Density and volume per atom across a set of crystals of space group P4/mmm

For this report, 8 crystals of space group P4/mmm were studied. Their density and volume per atom, as calculated with r2SCAN-L in VASP 6.6.1, are shown in the table. The mean atomic mass in the table is not a result of the calculations. It follows directly from the formula of each crystal.

\begin{tabular}{lrrr}
\hline
crystal & density (g/cm³) & volume per atom (Å³) & mean atomic mass (u) \\
\hline
ZrTiN2 & 6.32 & 10.97 & 42 \\
MgZnO2 & 5.26 & 9.60 & 30 \\
SrCuO2 & 5.71 & 13.31 & 46 \\
Ti3AlCu2 & 5.57 & 14.78 & 50 \\
AlNi2Ge & 7.46 & 12.08 & 54 \\
CaCuO2 & 4.80 & 11.73 & 34 \\
MgCuO2 & 5.36 & 9.28 & 30 \\
ZrNbN2 & 7.70 & 11.44 & 53 \\
\hline
\end{tabular}

- When the crystals are compared, those with a higher density usually also show a higher mean atomic mass, though there may be exceptions.
- An exception is ZrTiN2: its density is higher than that of Ti3AlCu2 (6.32 g/cm³ against 5.57 g/cm³), yet its mean atomic mass is lower (42 u against 50 u).
- For Ti3AlCu2 the volume per atom is 14.78 Å³, compared with 10.97 Å³ for ZrTiN2. Because density equals the mean atomic mass divided by the volume per atom, this larger volume is why Ti3AlCu2 is the less dense crystal despite its heavier atoms.
- The series MgCuO2 5.36 g/cm³, CaCuO2 4.80 g/cm³, SrCuO2 5.71 g/cm³ changes only one element, which moves down a group of the periodic table. The density does not change in a single direction along it.